Results for crystals of space group P-6m2: formation energies

The table below holds the formation energies of 14 crystals of space group P-6m2, obtained from PBEsol calculations performed in SIESTA. The column of mean atomic mass is derived from the formula alone.

```
crystal     mean atomic mass (u)  formation energy (eV/atom)
HfNbN2                        75                       -1.83
YCuSO                         50                       -1.64
TiVMo2N4                      43                       -1.36
Al2CO                         20                       -1.22
SrLiAs                        56                       -1.02
NbAg2AuO4                     71                       -0.92
W2CO                          99                       -0.41
Co3Si2                        47                       -0.38
Li6SeC                        17                       -0.25
Pt2SbAs                      147                       -0.22
Li7Mg                          9                       -0.02
RuMoCN                        56                        0.05
GaIn2BTe6                    108                        0.18
Cd3Ge3B2C2                    60                        0.87
```

No consistent trend connects the mean atomic mass with the formation energy here.